Crystals of the Cu3Au type: bulk modulus and formation energy

The table below gives the bulk modulus and formation energy of 8 crystals of the Cu3Au type. All values come from PBEsol calculations carried out in GPAW.

```json
[
  {"crystal": "Zn3Pb", "bulk modulus (GPa)": 58, "formation energy (eV/atom)": 0.23},
  {"crystal": "LaIn3", "bulk modulus (GPa)": 60, "formation energy (eV/atom)": -0.53},
  {"crystal": "YIn3", "bulk modulus (GPa)": 65, "formation energy (eV/atom)": -0.51},
  {"crystal": "ScIn3", "bulk modulus (GPa)": 67, "formation energy (eV/atom)": -0.38},
  {"crystal": "TiAl3", "bulk modulus (GPa)": 113, "formation energy (eV/atom)": -0.38},
  {"crystal": "YAu3", "bulk modulus (GPa)": 119, "formation energy (eV/atom)": -0.56},
  {"crystal": "Fe3Sn", "bulk modulus (GPa)": 171, "formation energy (eV/atom)": 0.05},
  {"crystal": "ZrNi3", "bulk modulus (GPa)": 192, "formation energy (eV/atom)": -0.46}
]
```

The formation energy spans a range from -0.56 eV/atom for YAu3 to 0.23 eV/atom for Zn3Pb. Knowing the bulk modulus of a crystal in this table tells little about its formation energy.

Averaged over the 3 crystals that contain indium, the formation energy is -0.47 eV/atom. For the rest of the table it is -0.22 eV/atom. The series ScIn3 -0.38 eV/atom, YIn3 -0.51 eV/atom, LaIn3 -0.53 eV/atom changes only one element, moving down its group, and the formation energy drops at each step.